For 16 crystals that contain osmium, we calculated the formation energy, density and volume per atom with PBEsol, using the unnamed plane-wave code. The results are collected in the following table. The mean atomic mass in the table is not a calculated result. It follows directly from the formula.

<table>
<tr><th>crystal</th><th>structure</th><th>formation energy (eV/atom)</th><th>density (g/cm³)</th><th>volume per atom (Å³)</th><th>mean atomic mass (u)</th></tr>
<tr><td>Ca3ZrOsO7</td><td>I4mm</td><td>-2.52</td><td>5.4</td><td>13.0</td><td>42.81</td></tr>
<tr><td>Sr3ZrOsO7</td><td>I4mm</td><td>-2.60</td><td>6.6</td><td>13.8</td><td>54.69</td></tr>
<tr><td>Tl2OsBr6</td><td>Fm-3m</td><td>-0.60</td><td>7.0</td><td>28.6</td><td>119.82</td></tr>
<tr><td>CsNaOs4O12</td><td>I-4m2</td><td>-1.24</td><td>7.2</td><td>14.3</td><td>61.60</td></tr>
<tr><td>LiOsSn2O6</td><td>Fm-3m</td><td>-1.21</td><td>7.5</td><td>11.7</td><td>53.06</td></tr>
<tr><td>CsRbOs4O12</td><td>I-4m2</td><td>-1.30</td><td>7.5</td><td>14.4</td><td>65.07</td></tr>
<tr><td>BaSrOsO4</td><td>I4mm</td><td>-2.11</td><td>8.0</td><td>14.2</td><td>68.45</td></tr>
<tr><td>LiOsO3</td><td>R-3c</td><td>-1.41</td><td>8.4</td><td>9.7</td><td>49.03</td></tr>
<tr><td>OsP2</td><td>Immm</td><td>-0.16</td><td>9.4</td><td>14.9</td><td>84.06</td></tr>
<tr><td>OsP2</td><td>Pnnm</td><td>-0.60</td><td>9.6</td><td>14.6</td><td>84.06</td></tr>
<tr><td>LiOsPb2O6</td><td>Fm-3m</td><td>-1.28</td><td>9.7</td><td>12.1</td><td>70.76</td></tr>
<tr><td>Al2Os</td><td>Pnma</td><td>-0.42</td><td>9.7</td><td>13.9</td><td>81.40</td></tr>
<tr><td>OsTeSe</td><td>Pmn2_1</td><td>-0.13</td><td>10.7</td><td>20.5</td><td>132.27</td></tr>
<tr><td>HfOsSi</td><td>P-62m</td><td>-0.87</td><td>14.3</td><td>15.4</td><td>132.27</td></tr>
<tr><td>ScOs2</td><td>P6_3/mmc</td><td>-0.36</td><td>14.5</td><td>16.3</td><td>141.81</td></tr>
<tr><td>Al2Os6C</td><td>P4/mmm</td><td>0.27</td><td>16.7</td><td>13.4</td><td>134.15</td></tr>
</table>

The largest volume per atom in the table belongs to Tl2OsBr6, with 28.6 Å³, and the smallest to LiOsO3, with 9.7 Å³. On the whole, a larger volume per atom tends to come with a higher mean atomic mass. CsRbOs4O12 and Al2Os6C go against this tendency. With a volume per atom of 14.4 Å³, CsRbOs4O12 is above Al2Os6C (13.4 Å³), while the mean atomic mass of CsRbOs4O12, 65.07 u, is lower than that of Al2Os6C, 134.15 u.